Calculated density of states near the Fermi level and mean nearest-neighbour distance for crystals that contain carbon

The table below lists the density of states near the Fermi level and mean nearest-neighbour distance of 11 crystals that contain carbon, which I calculated with revPBE in SIESTA.

| crystal | structure | DOS within 0.2 eV of the Fermi level (states/eV per atom) | mean nearest-neighbour distance (Å) |
|---|---|---|---|
| ZnNi3C | Pm-3m | 0.874 | 2.06 |
| Mn3AlC | Pm-3m | 0.918 | 2.08 |
| TiCrCN | R3m | 0.547 | 2.08 |
| SrYCo4C4 | F222 | 0.723 | 2.09 |
| Si3Ge3C2 | R3m | 0.156 | 2.15 |
| VMoC2 | P-3m1 | 0.772 | 2.15 |
| Ta2NbC3 | P-6 | 0.678 | 2.17 |
| HfC | P6_3/mmc | 0.087 | 2.24 |
| ScTaC2 | R-3m | 0.144 | 2.26 |
| HfTaC2 | R-3m | 0.282 | 2.27 |
| MgTl2C2 | P-3m1 | 0.399 | 2.43 |

There was a general tendency for a larger mean nearest-neighbour distance to go with a lower density of states near the Fermi level. One exception was VMoC2: its mean nearest-neighbour distance was larger than that of TiCrCN (2.15 Å against 2.08 Å), yet its density of states near the Fermi level was higher (0.772 states/eV per atom against 0.547 states/eV per atom). Another exception was MgTl2C2. Its mean nearest-neighbour distance of 2.43 Å was larger than the 2.24 Å of HfC, but its density of states near the Fermi level, 0.399 states/eV per atom, was higher than the 0.087 states/eV per atom of HfC. The density of states near the Fermi level ranged from 0.087 states/eV per atom for HfC up to 0.918 states/eV per atom for Mn3AlC.